### Computed mean nearest-neighbour distance, density and minimum direct gap for a set of crystals that contain hafnium

The table below lists the mean nearest-neighbour distance, density and minimum direct gap of 14 crystals that contain hafnium, calculated with PBEsol in GPAW. The mean atomic mass was obtained from the formula and not from the calculations.

| crystal | structure | mean nearest-neighbour distance (Å) | density (g/cm³) | minimum direct gap (eV) | mean atomic mass (u) |
|---|---|---|---|---|---|
| HfSi7C8 | P3m1 | 1.9098 | 4.4 | 1.228 | 29 |
| CaHfAl2O6 | Imm2 | 1.9401 | 6.1 | 4.104 | 37 |
| HfSi2PbO8 | P3 | 1.6919 | 3.7 | 1.889 | 47 |
| HfTiO4 | I4_1/amd | 1.8493 | 6.6 | 3.597 | 48 |
| HfTiN2F2 | P-4m2 | 2.1014 | 7.7 | 2.370 | 49 |
| BaHfAs2O8 | P-3m1 | 1.8253 | 5.0 | 3.764 | 49 |
| Hf2SiSnO8 | Imm2 | 1.9152 | 7.8 | 2.484 | 53 |
| HfZnO3 | R-3 | 2.0381 | 8.4 | 4.180 | 58 |
| HfSn3S8 | R-3m | 2.5587 | 4.8 | 0.704 | 66 |
| ZrHfTiPb3O9 | P3m1 | 2.0728 | 8.8 | 2.730 | 72 |
| ZrHf3S8 | P-42m | 2.5108 | 6.2 | 0.771 | 74 |
| HfPbO3 | Amm2 | 2.1009 | 10.1 | 2.756 | 87 |
| Rb4HfPtBr12 | P-3m1 | 2.7643 | 4.6 | 1.415 | 93 |
| BaHfTe3 | Pnma | 2.9557 | 7.0 | 0.181 | 140 |

The mean nearest-neighbour distance is largest for BaHfTe3 (2.9557 Å) and smallest for HfSi2PbO8 (1.6919 Å). Crystals with a larger mean nearest-neighbour distance tend to have a higher mean atomic mass as well. An exception is CaHfAl2O6: its mean nearest-neighbour distance (1.9401 Å) is larger than that of BaHfAs2O8 (1.8253 Å), yet its mean atomic mass (37 u) is lower than that of BaHfAs2O8 (49 u).